# Table: surface energy and mean nearest-neighbour distance of films that contain molybdenum

This table covers 11 films that contain molybdenum. It shows surface energy and mean nearest-neighbour distance. These were computed with MACE-MPA-0, using MACE.

| crystal | crystal structure | film | surface energy (J/m²) | mean nearest-neighbour distance (Å) |
|---|---|---|---|---|
| Cs2MoCl6(111) | Fm-3m | 12.2 Å | 0.05 | 2.7016 |
| ZrMoN2(11-20) | P-6m2 | 4.5 Å | 1.42 | 2.0941 |
| Nb2MoCN2(11-20) | P-6m2 | 5.9 Å | 2.12 | 2.0879 |
| W2MoSi6(100) | C2/m | 7.8 Å | 2.31 | 2.5631 |
| MoSi3C4(11-20) | P3m1 | 7.8 Å | 2.38 | 1.8655 |
| WMoC2(10-10) | P-3m1 | 5.1 Å | 2.64 | 2.1287 |
| TaMoN(100) | P4/nmm | 7.7 Å | 2.66 | 2.0962 |
| FeMoP(100) | Pnma | 5.9 Å | 2.78 | 2.3231 |
| VMo4(010) | Fmmm | 6.7 Å | 2.85 | 2.6481 |
| WMo4C5(010) | Amm2 | 7.2 Å | 3.30 | 2.1285 |
| WMo(100) | Cmmm | 11.1 Å | 3.65 | 2.6992 |

The surface energy ranges from 0.05 J/m² for Cs2MoCl6(111) to 3.65 J/m² for WMo(100). Is surface energy related to mean nearest-neighbour distance in this table? Not in any clear way. Compare Cs2MoCl6(111) and WMo(100). The mean nearest-neighbour distance is almost equal (2.7016 Å, 2.6992 Å). The surface energy is not (0.05 J/m², 3.65 J/m²). The mean surface energy is 2.98 J/m² for the 4 crystals that contain tungsten, and 2.04 J/m² for the others.